Table of single layers that contain oxygen with their ionisation energy and electron affinity

I calculated the ionisation energy and electron affinity for 9 single layers that contain oxygen with r2SCAN, using VASP, and put the results in the table below. The structures themselves come from an earlier relaxation with PBE, not with the method used here.

```
crystal,ionisation energy (eV),electron affinity (eV)
SnO,5.7,2.29
GeSnO2,5.7,2.44
ZnO,4.4,3.29
Hg2WO4,6.6,3.66
LaBiSe2O,5.5,4.35
Hg2MoO4,7.3,4.62
CrHg2O4,7.9,5.82
MoO3,8.9,6.69
V2O5,9.2,7.35
```

The largest electron affinity here belongs to V2O5, at 7.35 eV. The smallest electron affinity belongs to SnO, at 2.29 eV. As a rule, a larger electron affinity goes along with a higher ionisation energy in this table, though it doesn't hold for every pair. ZnO and SnO go against it. The electron affinity of ZnO is larger than that of SnO (3.29 eV and 2.29 eV), but the ionisation energy of ZnO is lower: 4.4 eV compared with 5.7 eV.